# Summary of Young's modulus and elastic constant C44 in crystals of two elements

The table lists the Young's modulus and elastic constant C44 of 15 crystals of two elements, calculated with WC in GPAW 26.7.0.

| crystal | structure | Young's modulus (GPa) | C44 (GPa) |
|---|---|---|---|
| MgTe | wurtzite | 29.82 | 9.7 |
| CdSe | zinc blende | 42.00 | 22.4 |
| SrTe | rock salt | 54.51 | 14.6 |
| BaSe | rock salt | 58.22 | 15.5 |
| InAs | wurtzite | 66.74 | 21.1 |
| Mg2Sn | antifluorite | 70.50 | 31.5 |
| PdSe | rock salt | 73.38 | 7.4 |
| GeSn | zinc blende | 77.26 | 38.5 |
| YZn | CsCl type | 89.72 | 46.9 |
| PtSe | rock salt | 90.49 | 10.5 |
| AlAs | wurtzite | 97.00 | 30.9 |
| BeTe | wurtzite | 98.65 | 33.0 |
| CeS | rock salt | 130.17 | 25.4 |
| Mg2C | antifluorite | 192.16 | 56.6 |
| Be2C | antifluorite | 500.55 | 203.3 |

The highest elastic constant C44 in the table belongs to Be2C (203.3 GPa), the lowest to PdSe (7.4 GPa). As the Young's modulus rises, the elastic constant C44 mostly rises too, though not in every case. PdSe runs against this trend: its Young's modulus is higher than that of CdSe (73.38 GPa against 42.00 GPa), yet its elastic constant C44, at 7.4 GPa, is lower than the 22.4 GPa of CdSe. For the 3 crystals that have the antifluorite structure, the mean elastic constant C44 is 97.1 GPa, compared with 23.0 GPa for all other entries.